### Calculated maximum atomic spin moment, maximum gap near the Fermi level and change in volume per atom for point defects in crystals that contain oxygen

Using VASP 6.6.1 and r2SCAN, I worked out the maximum atomic spin moment, maximum gap near the Fermi level and change in volume per atom of 10 point defects in crystals that contain oxygen. The results are gathered in the table.

```json
[
  {"crystal": "NaNO3", "crystal structure": "R-3c", "defect": "16.7% F", "max. spin moment of an atom (μB)": 0.3, "max. gap near the Fermi level (eV)": 2.59, "change in volume (%)": 4.98},
  {"crystal": "Y2O3", "crystal structure": "P-3m1", "defect": "5.56% N", "max. spin moment of an atom (μB)": 0.6, "max. gap near the Fermi level (eV)": 2.63, "change in volume (%)": 0.52},
  {"crystal": "Li2O", "crystal structure": "R-3m", "defect": "25% N, +2% biaxial strain in the (111) plane", "max. spin moment of an atom (μB)": 0.6, "max. gap near the Fermi level (eV)": 4.03, "change in volume (%)": 3.22},
  {"crystal": "Ba2TiSnO6", "crystal structure": "Fm-3m", "defect": "4.17% P", "max. spin moment of an atom (μB)": 0.3, "max. gap near the Fermi level (eV)": 1.55, "change in volume (%)": 4.06},
  {"crystal": "MgMoO4", "crystal structure": "P2/c", "defect": "6.25% P", "max. spin moment of an atom (μB)": 0.8, "max. gap near the Fermi level (eV)": 1.04, "change in volume (%)": 8.43},
  {"crystal": "In2O3", "crystal structure": "R-3c", "defect": "Hg-doped, cell of 30 atoms", "max. spin moment of an atom (μB)": 0.1, "max. gap near the Fermi level (eV)": 0.86, "change in volume (%)": 1.20},
  {"crystal": "Ba2H3NO6", "crystal structure": "P-62m", "defect": "K-doped, cell of 24 atoms", "max. spin moment of an atom (μB)": 0.1, "max. gap near the Fermi level (eV)": 3.23, "change in volume (%)": -0.81},
  {"crystal": "CrIn2TeO8", "crystal structure": "Cmmm", "defect": "Br-doped, cell of 24 atoms", "max. spin moment of an atom (μB)": 2.7, "max. gap near the Fermi level (eV)": 0.83, "change in volume (%)": 5.35},
  {"crystal": "ZrGeO4", "crystal structure": "I4_1/a", "defect": "Sc-doped, cell of 24 atoms", "max. spin moment of an atom (μB)": 0.1, "max. gap near the Fermi level (eV)": 4.44, "change in volume (%)": 0.11},
  {"crystal": "ZnSiO3", "crystal structure": "R-3", "defect": "B-doped, cell of 40 atoms", "max. spin moment of an atom (μB)": 0.2, "max. gap near the Fermi level (eV)": 4.04, "change in volume (%)": 0.01}
]
```

Crystals with a larger maximum atomic spin moment mostly turn out to have a larger change in volume per atom as well. The tendency does not hold for Y2O3 with 5.56% N compared with NaNO3 with 16.7% F. Although the maximum atomic spin moment of Y2O3 with 5.56% N is larger (0.6 μB against 0.3 μB), its change in volume per atom, 0.52 %, is smaller than the 4.98 % of NaNO3 with 16.7% F.